## Films with (11-20) faces and their band gap and ionisation energy

For 15 films with (11-20) faces we calculated the band gap and ionisation energy with PBE in GPAW, and the table collects those values. One thing to keep in mind: the structures were relaxed beforehand with a different method, PBEsol.

| crystal | crystal structure | film | band gap (eV) | ionisation energy (eV) |
|---|---|---|---|---|
| B3PN2(11-20) | P3m1 | 6.9 Å | 0.25 | 4.7 |
| B2SbAs(11-20) | R3m | 8.9 Å | 0.26 | 4.9 |
| InN(11-20) | wurtzite | 5.3 Å | 0.41 | 5.2 |
| Al2GaSb3(11-20) | – | 9 Å, Sb at the surface | 0.67 | 4.7 |
| NaBiSeS(11-20) | R3m | 6.1 Å | 0.72 | 4.6 |
| Al2GaInP4(11-20) | P3m1 | 5.9 Å | 1.18 | 5.6 |
| Ga2In2SbAsP2(11-20) | – | 8 Å, Sb at the surface | 1.31 | 5.0 |
| Cd2PI(11-20) | P3m1 | 6.5 Å | 1.55 | 5.3 |
| CdS(11-20) | wurtzite | 10.3 Å | 1.79 | 6.0 |
| MgZn2Te3(11-20) | P3m1 | 6.5 Å | 1.80 | 5.3 |
| ScAgS2(11-20) | R3m | 3.7 Å | 1.93 | 5.8 |
| GaAlP2(11-20) | R3m | 3.9 Å | 2.09 | 5.7 |
| MgZnS2(11-20) | R3m | 7.8 Å | 2.90 | 6.2 |
| Al2O3(11-20) | R-3c | 9.6 Å | 3.24 | 7.0 |
| Na3YCl6(11-20) | R-3 | 3.5 Å | 4.30 | 6.5 |

Among these crystals, Al2O3(11-20) has the highest ionisation energy, 7.0 eV, while NaBiSeS(11-20) has the lowest, 4.6 eV. A crystal with a larger band gap here usually also has a higher ionisation energy, though it isn't a strict rule. If you compare NaBiSeS(11-20) with B2SbAs(11-20), it goes against the trend. NaBiSeS(11-20) has the larger band gap (0.72 eV against 0.26 eV), and still its ionisation energy (4.6 eV) is lower than that of B2SbAs(11-20) (4.9 eV). For the ionisation energy, the 3 crystals that contain antimony give a mean of 4.9 eV, and all the others a mean of 5.7 eV.